Films with (0001) faces: mean nearest-neighbour distance and surface energy

We calculate the mean nearest-neighbour distance and surface energy of 9 films with (0001) faces with PET-MAD-S 1.6+D3(BJ) in UPET 0.3.1, and the following table reports the results.

| crystal | crystal structure | film | mean nearest-neighbour distance (Å) | surface energy (J/m²) |
|---|---|---|---|---|
| MoSn2(0001) | P6_222 | 12.3 Å | 2.793 | 1.357 |
| In2S3(0001) | R-3c | 11.6 Å | 2.553 | 0.338 |
| WSi2(0001) | P6_222 | 8.8 Å | 2.515 | 2.333 |
| LuF3(0001) | P-3c1 | 6.8 Å | 2.234 | 0.786 |
| Sc2O3(0001) | P-3m1 | 11.1 Å | 2.103 | 0.910 |
| Rh2O3(0001) | R-3c | 4.6 Å | 1.917 | 1.881 |
| Al2O3(0001) | R-3c | 6.5 Å | 1.776 | 2.020 |
| Ge3N4(0001) | P6_3/m | 6.2 Å | 1.771 | 2.369 |
| Si3N4(0001) | P6_3/m | 5.9 Å | 1.653 | 3.124 |

On the whole, the surface energy falls as the mean nearest-neighbour distance rises, although the trend admits exceptions. Compare MoSn2(0001) with LuF3(0001). The mean nearest-neighbour distance of MoSn2(0001) is larger (2.793 Å against 2.234 Å), while its surface energy is higher (1.357 J/m² against 0.786 J/m²). The tendency fails again for WSi2(0001) and Sc2O3(0001). WSi2(0001) has the larger mean nearest-neighbour distance, 2.515 Å against 2.103 Å, while its surface energy of 2.333 J/m² remains higher than the 0.910 J/m² we find for Sc2O3(0001).